Table of band gap and mean nearest-neighbour distance for films that contain gallium

Here 10 films that contain gallium are listed with band gap and mean nearest-neighbour distance. These values were calculated in the unnamed plane-wave code with PBE.

| crystal | crystal structure | film | band gap (eV) | mean nearest-neighbour distance (Å) |
|---|---|---|---|---|
| ZrGa3(100) | I4/mmm | 4.0 Å | 0.0 | 2.6188 |
| Li4GaNi5(110) | P4/m | 8.8 Å | 0.0 | 2.4437 |
| GaBi(100) | P4/nmm | 7.0 Å | 0.0 | 2.8812 |
| GaInAsP(11-20) | R3m | 6.2 Å | 0.6 | 2.4406 |
| Ga5AsP4(11-20) | R3m | 3.9 Å | 1.8 | 2.3231 |
| SrAl2GaSi(11-20) | P-3m1 | 8.4 Å | 0.0 | 2.6636 |
| Al2GaPtRu2(100) | Cmmm | 10.6 Å | 0.0 | 2.5907 |
| AlGa4P5(100) | Imm2 | 3.9 Å | 2.0 | 2.3035 |
| Ga3Sb2P(010) | Imm2 | 12.7 Å | 0.2 | 2.4876 |
| Al2Ga3P5(11-20) | R3m | 5.8 Å | 0.6 | 2.3584 |

The mean nearest-neighbour distance is largest for GaBi(100) (2.8812 Å). It is smallest for AlGa4P5(100) (2.3035 Å). The band gap and the mean nearest-neighbour distance tend to move in opposite directions in this table. Compare Ga3Sb2P(010) with Li4GaNi5(110). The band gap of Ga3Sb2P(010) is larger: 0.2 eV against 0.0 eV. The mean nearest-neighbour distance of Ga3Sb2P(010) is larger: 2.4876 Å against 2.4437 Å.